Listed in the table are the electron affinity, minimum direct gap and ionisation energy of 14 films with (100) faces that contain selenium, computed with r2SCAN using the VASP code. Before these calculations, the structures had been relaxed with another method, PBEsol.

| crystal | crystal structure | film | electron affinity (eV) | minimum direct gap (eV) | ionisation energy (eV) |
|---|---|---|---|---|---|
| TeSe5(100) | C2 | 15.8 Å | 5.2 | 0.7 | 5.7 |
| Hf5Se2O8(100) | – | 12 Å, Se at the surface | 4.9 | 0.7 | 5.6 |
| CdCu2GeSe4(100) | I-42m | 8.6 Å | 4.9 | 0.9 | 5.7 |
| InAgSe2(100) | P4/nmm | 7.9 Å | 4.7 | 0.4 | 4.8 |
| Zn3Hg3Se4S2(100) | – | 11 Å, S at the surface | 4.6 | 1.3 | 5.9 |
| Cd2HgSe2S(100) | Imm2 | 6.4 Å | 4.3 | 1.5 | 5.8 |
| Zn3Hg3Te2Se4(100) | – | 11 Å, Te at the surface | 4.2 | 0.8 | 5.0 |
| Cd5SeS4(100) | Imm2 | 8.3 Å | 4.1 | 2.1 | 6.2 |
| MgCd2Se3(100) | I-4m2 | 10.7 Å | 4.0 | 2.1 | 6.1 |
| CdPbSe2(100) | Pmn2_1 | 4.0 Å | 4.0 | 1.3 | 5.3 |
| ZnCd4Se2S3(100) | Imm2 | 6.2 Å | 3.9 | 2.2 | 6.1 |
| MgCd4Te3Se2(100) | I-4m2 | 6.7 Å | 3.7 | 1.8 | 5.4 |
| Zn3CdHgSe5(100) | Imm2 | 4.1 Å | 3.6 | 2.1 | 5.7 |
| Mg3Se2S(100) | I-4m2 | 6.2 Å | 2.9 | 3.4 | 6.1 |

Cd5SeS4(100) stands out with the highest ionisation energy in the table (6.2 eV), while the lowest ionisation energy belongs to InAgSe2(100) (4.8 eV). As a rule, though not without exceptions, the crystals whose minimum direct gap is larger also have a higher ionisation energy.

One exception is worth pointing out: CdPbSe2(100) has a larger minimum direct gap than TeSe5(100) (1.3 eV against 0.7 eV), but its ionisation energy is lower, 5.3 eV compared with 5.7 eV. Comparing MgCd4Te3Se2(100) with CdCu2GeSe4(100) gives another counterexample. The minimum direct gap of MgCd4Te3Se2(100), at 1.8 eV, is larger than the 0.9 eV of CdCu2GeSe4(100), whereas its ionisation energy, at 5.4 eV, is lower than the 5.7 eV found for CdCu2GeSe4(100).